We calculated the densities of states near the Fermi level of 10 crystals that contain silicon. The method was LDA. The calculations ran in SIESTA 5.4.2. Structure relaxation was done separately, with PBEsol. The mean atomic mass was not calculated. It is taken from the formula.

| crystal | structure | DOS within 0.2 eV of the Fermi level (states/eV per atom) | mean atomic mass (u) |
|---|---|---|---|
| TiSiN | Pmn2_1 | 0.91 | 30 |
| Co5Si3Ge2 | C2/m | 0.72 | 52 |
| Co2Pd2SiGe | P3m1 | 0.65 | 72 |
| NiSi | zinc blende | 0.47 | 43 |
| NiRu3Si4 | Pm | 0.43 | 59 |
| NiSi | P2_13 | 0.33 | 43 |
| TiTaSi2Ge2 | C2 | 0.29 | 72 |
| NiPdSi2 | Pmc2_1 | 0.28 | 55 |
| TaSiAs | P4/nmm | 0.25 | 95 |
| WSiGe | I4mm | 0.17 | 95 |

The highest density of states near the Fermi level in the table belongs to TiSiN, at 0.91 states/eV per atom. The lowest belongs to WSiGe, at 0.17 states/eV per atom. The density of states near the Fermi level and the mean atomic mass tend to move in opposite directions. There may be exceptions. Not every pair follows the trend. For Co2Pd2SiGe, the density of states near the Fermi level is 0.65 states/eV per atom and the mean atomic mass is 72 u. For NiSi (P2_13), they are 0.33 states/eV per atom and 43 u. So Co2Pd2SiGe has the higher density of states near the Fermi level but the higher mean atomic mass.